Density of states near the Fermi level, volume per atom and formation energy across a set of crystals that contain yttrium

Here are the density of states near the Fermi level, volume per atom and formation energy I got for 6 crystals that contain yttrium. All values were calculated in Quantum ESPRESSO 7.5 with WC.

| crystal | structure | DOS within 0.2 eV of the Fermi level (states/eV per atom) | volume per atom (Å³) | formation energy (eV/atom) |
|---|---|---|---|---|
| YAl2Si2 | P-3m1 | 0.33 | 19.781 | -0.41 |
| YNiC2 | Amm2 | 0.32 | 11.876 | -0.43 |
| YAl3 | Fm-3m | 0.59 | 19.516 | -0.10 |
| YZn | CsCl type | 1.16 | 21.741 | -0.37 |
| YCuO3 | cubic perovskite | 0.20 | 10.467 | -1.91 |
| YAg3 | Fm-3m | 0.60 | 19.635 | -0.25 |

- YZn had the highest density of states near the Fermi level in the table (1.16 states/eV per atom), and YCuO3 had the lowest density of states near the Fermi level (0.20 states/eV per atom).
- There was a general tendency for a higher density of states near the Fermi level to go with a larger volume per atom.
- One exception was YAl3: its density of states near the Fermi level was higher than that of YAl2Si2 (0.59 states/eV per atom against 0.33 states/eV per atom), yet its volume per atom was smaller (19.516 Å³ against 19.781 Å³).